Density and refractive index for a set of crystals that contain oxygen

For 10 crystals that contain oxygen, the density and refractive index below were calculated with r2SCAN+D4 in the unnamed code. Only the mean atomic mass is taken from the formula. The calculations do not supply it.

```
crystal	structure	mean atomic mass (u)	density (g/cm³)	long-wavelength refractive index
Li2O	antifluorite	9.96	2.092	1.65
RbBrO3	R3m	42.67	4.019	1.67
Rb2IBrO6	R3m	47.37	4.340	1.74
Sr3CaO4	Pm-3m	45.87	4.673	1.88
ZnO2	Pa-3	32.46	5.639	1.95
SrBi2O6	P-31m	66.84	7.006	2.01
La2O3	P-3m1	65.16	6.639	2.11
LaInO3	R-3c	60.35	7.168	2.12
La4TeSO4	Cmmm	77.93	6.155	2.38
BiO2	C2/c	80.33	9.474	2.51
```

Where the refractive index is higher, the density tends to be higher as well. La4TeSO4 and SrBi2O6 go against it. Although the refractive index of La4TeSO4 (2.38) is higher than that of SrBi2O6 (2.01), its density (6.155 g/cm³) is lower than the 7.006 g/cm³ of SrBi2O6.